## Point defects in crystals that contain silicon compared by distance to the site's neighbours, change in volume per atom and maximum gap near the Fermi level

Below are 10 point defects in crystals that contain silicon. For each, distance to the site's neighbours, change in volume per atom and maximum gap near the Fermi level were computed with PBE in GPAW 26.7.0.

| crystal | crystal structure | defect | mean distance to neighbours (Å) | change in volume (%) | max. gap near the Fermi level (eV) |
|---|---|---|---|---|---|
| Si3N4 | P6_3/m | 12.5% C | 1.85 | 2.574 | 2.49 |
| Si2Ge3SnN8 | Pm | Bi-doped, cell of 28 atoms | 2.17 | 3.587 | 0.75 |
| ZnSiH6 | Imma | O-doped, cell of 32 atoms | 1.63 | −0.115 | 1.58 |
| Si | diamond | C-doped, cell of 54 atoms | 2.05 | −2.177 | 0.32 |
| SiGeN2O | Cm | F-doped, cell of 30 atoms | 1.99 | 1.595 | 2.36 |
| SiGe | Amm2 | 6.25% Al, −1.2% biaxial strain in the (100) plane | 2.45 | 0.293 | 0.27 |
| Si3Ge3N8 | Pm | Al-doped, cell of 28 atoms | 1.84 | 0.159 | 3.11 |
| Si5Ge3 | Cm | 8.33% Al | 2.46 | 0.340 | 0.56 |
| Ti2Pt2SiGe | R3m | V-doped, −0.8% biaxial strain in the (0001) plane, cell of 24 atoms | 2.80 | −0.214 | 0.53 |
| TiSiO4 | F-43m | 25% Al | 1.76 | 2.844 | 4.07 |

At the top for distance to the site's neighbours stands V-doped Ti2Pt2SiGe, with 2.80 Å. At the bottom stands O-doped ZnSiH6, with 1.63 Å. Crystals with a larger maximum gap near the Fermi level tend to have a smaller distance to the site's neighbours. Compare Si3N4 with 12.5% C with O-doped ZnSiH6. The maximum gap near the Fermi level is 2.49 eV for Si3N4 with 12.5% C and 1.58 eV for O-doped ZnSiH6. The distance to the site's neighbours is 1.85 Å and 1.63 Å. So Si3N4 with 12.5% C has the larger maximum gap near the Fermi level and yet the larger distance to the site's neighbours. Si5Ge3 with 8.33% Al and C-doped Si likewise go against the tendency. With 0.56 eV, Si5Ge3 with 8.33% Al has the larger maximum gap near the Fermi level of the two. C-doped Si has 0.32 eV. Yet the distance to the site's neighbours of Si5Ge3 with 8.33% Al, 2.46 Å, is larger than that of C-doped Si, 2.05 Å.